Results for crystals of space group Imm2: Poisson's ratio, bulk modulus and Debye temperature

The table lists 14 crystals of space group Imm2 together with their Poisson's ratio, bulk modulus and Debye temperature. All values were calculated with rigid-ion Morse in LAMMPS 22 Jul 2025.

| crystal | Poisson's ratio | bulk modulus (GPa) | elastic Debye temperature (K) |
|---|---|---|---|
| Mg4Zn3O7 | 0.25 | 177 | 711.33 |
| TiZn2Ni2SiO8 | 0.29 | 177 | 618.22 |
| SrCaZr2O6 | 0.28 | 174 | 589.26 |
| SrCaSn2O6 | 0.27 | 158 | 534.99 |
| Si3Ge2O10 | 0.32 | 64 | 437.66 |
| BaMgMnO3 | 0.30 | 96 | 406.90 |
| Mg2Zn3O5 | 0.38 | 139 | 406.86 |
| Mg2Co3O5 | 0.38 | 120 | 402.25 |
| MgCo2O3 | 0.38 | 119 | 396.58 |
| Zn2NiO3 | 0.39 | 149 | 378.58 |
| Zn2CoO3 | 0.38 | 140 | 375.57 |
| MnZn2O3 | 0.39 | 127 | 351.04 |
| CaZn6O7 | 0.40 | 133 | 340.62 |
| Si3Sn2O10 | 0.35 | 50 | 325.54 |

Of all the crystals here, CaZn6O7 has the highest Poisson's ratio, with 0.40. The lowest Poisson's ratio is found for Mg4Zn3O7, with 0.25. Compare the columns for Debye temperature and Poisson's ratio. Where the Debye temperature is higher, the Poisson's ratio is mostly lower.

The tendency does not hold everywhere. Take Zn2NiO3 and Si3Sn2O10. The Debye temperature of Zn2NiO3 is 378.58 K and that of Si3Sn2O10 is 325.54 K, so Zn2NiO3 has the higher Debye temperature. Even so, the Poisson's ratio of Zn2NiO3 is higher than that of Si3Sn2O10, 0.39 compared with 0.35. Likewise, compare TiZn2Ni2SiO8 with SrCaSn2O6. The Debye temperature is higher for TiZn2Ni2SiO8, at 618.22 K rather than 534.99 K. The Poisson's ratio does not follow this order. It is higher for TiZn2Ni2SiO8, 0.29 against 0.27. Averaged over the 3 crystals that contain cobalt, the Poisson's ratio is 0.38. Averaged over all other crystals, it is 0.33. BaMgMnO3 has a Debye temperature of 406.90 K and Mg2Zn3O5 one of 406.86 K, so the two are nearly equal in this respect. Their Poisson's ratio tells a different story: 0.30 for BaMgMnO3, 0.38 for Mg2Zn3O5.